Calculated values of distance to the site's neighbours and substitution energy are given for 11 point defects in crystals that contain aluminium. All calculations were carried out in GPAW at the PBEsol level.

| crystal | crystal structure | defect | mean distance to neighbours (Å) | substitution energy (eV) |
|---|---|---|---|---|
| TaNbAl6 | C2/m | Ga-doped, cell of 24 atoms | 2.82 | 0.00 |
| Al | P6_3/mmc | Pb-doped, +2% biaxial strain in the (0001) plane, cell of 36 atoms | 2.99 | 1.28 |
| AlB2 | P6/mmm | Cu-doped, cell of 24 atoms | 2.38 | 0.64 |
| AlInAs2 | P-4m2 | Ge-doped, cell of 32 atoms | 2.54 | 1.58 |
| TiAl3 | C2/m | Hf-doped, cell of 24 atoms | 2.88 | 0.20 |
| Ti4AlGaC2 | P-6m2 | Si-doped, cell of 32 atoms | 2.31 | 3.53 |
| NbAlRu2 | Heusler | Zn-doped, cell of 32 atoms | 2.67 | 1.37 |
| Sc2AlN3 | P-3m1 | Cd-doped, cell of 24 atoms | 2.26 | 5.19 |
| GaAlAs2 | Cm | Si-doped, cell of 32 atoms | 2.41 | 1.73 |
| ZrAl2 | P6_3/mmc | Cd-doped, cell of 36 atoms | 2.66 | 0.66 |
| MgAlB4 | Immm | Ga-doped, cell of 24 atoms | 2.45 | 1.33 |

In general, the substitution energy is lower where the distance to the site's neighbours is larger. Compare Zn-doped NbAlRu2 and Cu-doped AlB2: the distance to the site's neighbours is larger for Zn-doped NbAlRu2 (2.67 Å against 2.38 Å), whereas the substitution energy of Zn-doped NbAlRu2 is higher (1.37 eV against 0.64 eV). This does not follow the tendency. The smallest distance to the site's neighbours was calculated for Cd-doped Sc2AlN3, 2.26 Å, whereas Pb-doped Al reaches the largest distance to the site's neighbours in the set, 2.99 Å.